For 7 crystals that contain silicon, the table gives the elastic constant C11, density, volume per atom and elastic constant C12. These are calculated values, obtained with LDA in VASP 6.6.1.

| crystal | C11 (GPa) | density (g/cm³) | volume per atom (Å³) | C12 (GPa) |
|---|---|---|---|---|
| Si2Ge3Sn (I-4m2) | 144 | 4.68 | 23.2 | 25 |
| VSi (rock salt) | 357 | 4.75 | 13.8 | 57 |
| HfSiO4 (I-4m2) | 374 | 6.81 | 11.0 | 131 |
| LiIr2Si (Heusler) | 484 | 14.73 | 11.8 | 155 |
| RuSi (P2_13) | 334 | 8.41 | 12.8 | 188 |
| Ni3Si (Cu3Au type) | 376 | 8.38 | 10.1 | 198 |
| SiO2 (rutile) | 453 | 4.31 | 7.7 | 227 |

In general, crystals with a larger volume per atom have a lower elastic constant C12, although the relation is only approximate. One exception is RuSi, with a volume per atom of 12.8 Å³ and an elastic constant C12 of 188 GPa, compared with HfSiO4, with a volume per atom of 11.0 Å³ and an elastic constant C12 of 131 GPa. Its volume per atom is larger, but its elastic constant C12 is higher. The volume per atom spans from 7.7 Å³ for SiO2 to 23.2 Å³ for Si2Ge3Sn.